# Maximum gap near the Fermi level and maximum shift of a host atom for germanium vacancies

Here we look at 12 germanium vacancies. Their maximum gap near the Fermi level and maximum shift of a host atom were calculated with PBEsol, using GPAW, and are collected in the table.

| crystal | crystal structure | defect | max. gap near the Fermi level (eV) | max. shift of a host atom (Å) |
|---|---|---|---|---|
| GeO2 | P3_221 | Ge vacancy, cell of 26 atoms | 1.48 | 0.65 |
| Si2Ge3SnN8 | C2 | Ge vacancy (site 1 of 2), cell of 27 atoms | 1.14 | 0.48 |
| GeSnSe4 | I-4 | Ge vacancy, +0.8% biaxial strain in the (001) plane, cell of 29 atoms | 1.11 | 0.89 |
| GeC | P6_3mc | Ge vacancy (site 1 of 2), −2% biaxial strain in the (0001) plane, cell of 31 atoms | 1.05 | 0.17 |
| Ge2SeS | – | Ge vacancy (5-fold site), sheet, cell of 35 atoms | 0.98 | 0.16 |
| Ge3Sn3N8 | Imm2 | Ge vacancy (6-fold site), cell of 27 atoms | 0.81 | 0.85 |
| GeAsSe | – | Ge vacancy (site 1 of 2), sheet, cell of 23 atoms | 0.63 | 0.91 |
| Si5Ge | C2/m | Ge vacancy, cell of 23 atoms | 0.40 | 0.80 |
| GeTe | R3m | Ge vacancy, +1% biaxial strain in the (0001) plane, cell of 31 atoms | 0.39 | 0.11 |
| Ge6TeSe5 | Cm | Ge vacancy (site 4 of 4), cell of 35 atoms | 0.32 | 0.16 |
| ZnTl2GeSe4 | I-42m | Ge vacancy, cell of 31 atoms | 0.25 | 0.57 |
| Si7Ge | Cm | Ge vacancy, cell of 31 atoms | 0.24 | 0.80 |

The largest maximum shift of a host atom in the table is that of the Ge vacancy in GeAsSe, at 0.91 Å. At the other end stands the Ge vacancy in GeTe, with 0.11 Å. If we sort the crystals by maximum shift of a host atom, the maximum gap near the Fermi level goes up and down without a clear pattern.